## A data brief on films with (11-20) faces: surface energy and mean nearest-neighbour distance

The surface energy and mean nearest-neighbour distance shown for the following 13 films with (11-20) faces were obtained by calculation, with MACE-MPA-0 as the method and MACE 0.3.16 as the code.

| crystal | crystal structure | film | surface energy (J/m²) | mean nearest-neighbour distance (Å) |
|---|---|---|---|---|
| GaInSbP(11-20) | R3m | 8.4 Å | 0.26 | 2.53 |
| MgZnSe2(11-20) | P3m1 | 8.3 Å | 0.35 | 2.47 |
| PdTe(11-20) | NiAs type | 10.5 Å | 0.44 | 2.72 |
| SrZrO2(11-20) | R3m | 5.4 Å | 0.46 | 2.12 |
| KMgAs(11-20) | P6_3mc | 6.7 Å | 0.46 | 2.76 |
| NaLi5P2(11-20) | P3m1 | 6.5 Å | 0.61 | 2.53 |
| Si5Ge4C(11-20) | R3m | 5.6 Å | 0.73 | 2.24 |
| InBiO3(11-20) | R3c | 8.8 Å | 0.84 | 2.16 |
| ZnSiN2(11-20) | R3m | 7.7 Å | 0.99 | 1.77 |
| CoPtSi4(11-20) | R-3m | 5.8 Å | 1.35 | 2.33 |
| ZrTiNbN3(11-20) | P3m1 | 9.3 Å | 2.07 | 2.09 |
| MoC(11-20) | WC type | 5.8 Å | 3.06 | 2.10 |
| VB2(11-20) | P6/mmm | 9.0 Å | 3.39 | 1.89 |

The surface energy ranges from 0.26 J/m² for GaInSbP(11-20) to 3.39 J/m² for VB2(11-20). On the whole, the mean nearest-neighbour distance and the surface energy move in opposite directions: a larger mean nearest-neighbour distance mostly goes with a lower surface energy. For CoPtSi4(11-20) and SrZrO2(11-20), the relation is reversed. The mean nearest-neighbour distance of CoPtSi4(11-20) is larger (2.33 Å against 2.12 Å), but its surface energy is higher (1.35 J/m² against 0.46 J/m²). The crystals SrZrO2(11-20) and ZrTiNbN3(11-20) have nearly the same mean nearest-neighbour distance (2.12 Å and 2.09 Å), but clearly different values of the surface energy: 0.46 J/m² and 2.07 J/m².